### Calculated Fermi velocity and density of states near the Fermi level of crystals with the Heusler structure that contain silicon

Calculations with PBEsol in FLEUR were carried out for 9 crystals with the Heusler structure that contain silicon. The table gives the resulting Fermi velocity and density of states near the Fermi level. Unlike the other columns, the mean atomic mass is not obtained from the calculations but from the composition.

\begin{tabular}{lrrr}
\hline
crystal & mean Fermi velocity (×10⁵ m/s) & DOS within 0.2 eV of the Fermi level (states/eV per atom) & mean atomic mass (u) \\
\hline
Ru2SiGe & 8.965 & 0.16 & 76 \\
MnCo2Si & 5.160 & 0.30 & 50 \\
Li2CdSi & 8.178 & 0.33 & 39 \\
BeCo2Si & 3.302 & 0.39 & 39 \\
BePt2Si & 7.381 & 0.45 & 107 \\
MnRu2Si & 2.993 & 0.58 & 71 \\
MnNi2Si & 3.855 & 0.69 & 50 \\
MnFe2Si & 1.314 & 1.00 & 49 \\
Ir2SiGe & 3.175 & 1.16 & 121 \\
\hline
\end{tabular}

Ru2SiGe shows the highest Fermi velocity, 8.965 ×10⁵ m/s, whereas MnFe2Si shows the lowest, 1.314 ×10⁵ m/s. In most cases, a crystal with a higher density of states near the Fermi level has a lower Fermi velocity. Li2CdSi and MnCo2Si run against this tendency. Li2CdSi has the higher density of states near the Fermi level of the two (0.33 states/eV per atom against 0.30 states/eV per atom), yet its Fermi velocity is higher (8.178 ×10⁵ m/s against 5.160 ×10⁵ m/s). Of the crystals in the table, 4 contain manganese. Their mean Fermi velocity is 3.330 ×10⁵ m/s, while that of the other crystals is 6.200 ×10⁵ m/s.